Carbon-doped crystals: substitution energy and change in volume per atom

The table lists substitution energy and change in volume per atom for 13 carbon-doped crystals, calculated at the PBEsol level with Quantum ESPRESSO.

```
crystal   crystal structure                                                               defect  substitution energy (eV)  change in volume (%)
CaGaN                P4/nmm                                            C-doped, cell of 24 atoms                     3.463                 1.381
YSc4GaN6               P2/m                                            C-doped, cell of 24 atoms                     4.018                 1.283
Al2GaN3              I4/mmm                                            C-doped, cell of 30 atoms                     3.905                 0.945
AlGa4N5                 I-4                                            C-doped, cell of 30 atoms                     3.848                 0.811
Y2Sc3N5                Immm                                            C-doped, cell of 30 atoms                     4.203                 0.789
LaY2N3                P-3m1                                            C-doped, cell of 24 atoms                     4.102                 0.775
ScN               rock salt                                            C-doped, cell of 32 atoms                     4.187                 0.730
GaInN2                  R3m                                            C-doped, cell of 28 atoms                     3.492                 0.616
ZnGeN2                  R3m  C-doped, −0.8% biaxial strain in the (0001) plane, cell of 28 atoms                     3.004                 0.519
HfTiN2               P4/mmm     C-doped, +2% biaxial strain in the (001) plane, cell of 32 atoms                     1.660                 0.230
W2MoN3                P-6m2                                            C-doped, cell of 24 atoms                    -0.262                 0.139
Fe23B6                Fm-3m                                            C-doped, cell of 29 atoms                     0.799                -0.538
Al4As3P                Pmm2   C-doped, −2.4% biaxial strain in the (001) plane, cell of 32 atoms                     2.066                -2.116
```

C-doped CaGaN has the largest change in volume per atom (1.381 %), C-doped Al4As3P the smallest (-2.116 %). Where the substitution energy is higher, the change in volume per atom is usually larger too. An exception is C-doped ScN: its substitution energy is higher than that of C-doped CaGaN (4.187 eV against 3.463 eV), yet its change in volume per atom is smaller (0.730 % against 1.381 %). C-doped Y2Sc3N5 and C-doped YSc4GaN6 also deviate, since C-doped Y2Sc3N5 has the higher substitution energy (4.203 eV vs. 4.018 eV) but the smaller change in volume per atom (0.789 % vs. 1.283 %). A mean change in volume per atom of 1.007 % holds for the 5 crystals that contain gallium, compared with 0.066 % for the others. The defects are neutral, and their energies refer to atoms exchanged with the pure elements.